Here we look at 11 crystals of two elements. For each one, the degree of spin polarisation near the Fermi level, density and volume per atom were calculated with PBE, using GPAW 26.7.0.

| crystal | structure | degree of spin polarisation (%) | density (g/cm³) | volume per atom (Å³) |
|---|---|---|---|---|
| VO2 | P4_2/mnm | 97 | 4.56 | 10.06 |
| AlCo | C2/m | 25 | 5.87 | 12.15 |
| CoRu7 | Im-3m | 3 | 11.43 | 13.92 |
| VFe | CsCl type | 60 | 7.35 | 12.06 |
| CoMo2 | fluorite | 5 | 8.83 | 15.72 |
| CoAs | Pnma | 16 | 8.24 | 13.48 |
| FeGe | P2_13 | 74 | 8.37 | 12.75 |
| MnSn2 | I4/mcm | 25 | 8.21 | 19.72 |
| MnCo | CsCl type | 83 | 8.10 | 11.67 |
| Fe5Ni3 | Im-3m | 76 | 8.08 | 11.69 |
| FeAu3 | C2/m | 62 | 15.86 | 16.93 |

The highest degree of spin polarisation near the Fermi level in this table is that of VO2, 97 %, while the lowest is that of CoRu7, 3 %. Broadly speaking, where the degree of spin polarisation near the Fermi level is higher, the volume per atom is smaller. Compare MnSn2 with CoRu7. Although MnSn2 has the higher degree of spin polarisation near the Fermi level of the two (25 % and 3 %), its volume per atom of 19.72 Å³ is larger than the 13.92 Å³ of CoRu7. Among the crystals in the table, 5 contain cobalt. Their mean degree of spin polarisation near the Fermi level is 26 %, whereas the mean for the others is 66 %.